Covered here: 17 films that contain oxygen, each with its mean nearest-neighbour distance and surface energy as calculated by MACE-MPA-0 in MACE 0.3.16.

```
crystal          crystal structure    film  mean nearest-neighbour distance (Å)  surface energy (J/m²)
KNdO2(11-20)                  R-3m   5.4 Å                               2.4490                  1.024
CdO(11-20)                wurtzite   3.6 Å                               2.1372                  0.576
Sr2HfRuO6(100)                I4/m   5.6 Å                               2.0499                  1.103
ScZnInO4(11-20)                R3m   8.6 Å                               2.0196                  1.004
PtIrO4(010)                   Cmmm  12.9 Å                               1.9898                  1.156
Sr2LiReO6(100)                I4/m  11.0 Å                               1.9840                  0.897
Sr2HfSiO6(110)               Fm-3m   8.2 Å                               1.9682                  2.233
CaAlInO4(11-20)                R3m   5.1 Å                               1.9575                  0.749
YTaO4(010)                  P2_1/c   4.9 Å                               1.9500                  0.700
NbCrO4(110)                 I4_1md   9.4 Å                               1.9280                  1.085
HfTiO4(110)                   C2/m   3.6 Å                               1.9010                  0.480
TiVO4(100)                   I-4m2   5.6 Å                               1.8656                  0.632
VO2(100)                    rutile   9.2 Å                               1.8626                  0.782
LiGaO2(100)                 Pna2_1   8.1 Å                               1.8299                  1.201
GeO2(101)                 P4_12_12   4.1 Å                               1.7870                  0.340
Y2Si3N4O3(100)             P-42_1m  11.5 Å                               1.7668                  2.227
SiGeN2O(010)                    Cc   5.6 Å                               1.6784                  1.655
```

Among all entries, Sr2HfSiO6(110) shows the highest surface energy (2.233 J/m²) and GeO2(101) the lowest (0.340 J/m²). No clear relation between surface energy and mean nearest-neighbour distance appears in this table. Crystals that contain silicon, 3 in all, reach a mean surface energy of 2.038 J/m². The remaining ones come to 0.838 J/m².